### Mean nearest-neighbour distance and band gap across single layers that contain selenium

We calculated the mean nearest-neighbour distance and band gap for 8 single layers that contain selenium, using PBE+D3(BJ) in CP2K, and collected the results in the table that follows.

| crystal | mean nearest-neighbour distance (Å) | band gap (eV) |
|---|---|---|
| GaInSe2 | 2.5812 | 1.60 |
| SnSeS | 2.6570 | 0.90 |
| GaIn3Te2Se2 | 2.6686 | 1.23 |
| SnAsSe | 2.5384 | 1.76 |
| GaSe | 2.4612 | 2.04 |
| PbAsSe | 2.5777 | 0.88 |
| SnTeSe | 2.8185 | 0.00 |
| GeAsSe | 2.4134 | 1.89 |

If you sort by mean nearest-neighbour distance, the band gaps tend to drop as you go, so a larger mean nearest-neighbour distance mostly goes with a smaller band gap. An exception is GaIn3Te2Se2: its mean nearest-neighbour distance is larger than that of PbAsSe (2.6686 Å against 2.5777 Å), yet its band gap is larger (1.23 eV against 0.88 eV). SnTeSe comes out with the largest mean nearest-neighbour distance in the table, 2.8185 Å, while GeAsSe has the smallest, 2.4134 Å.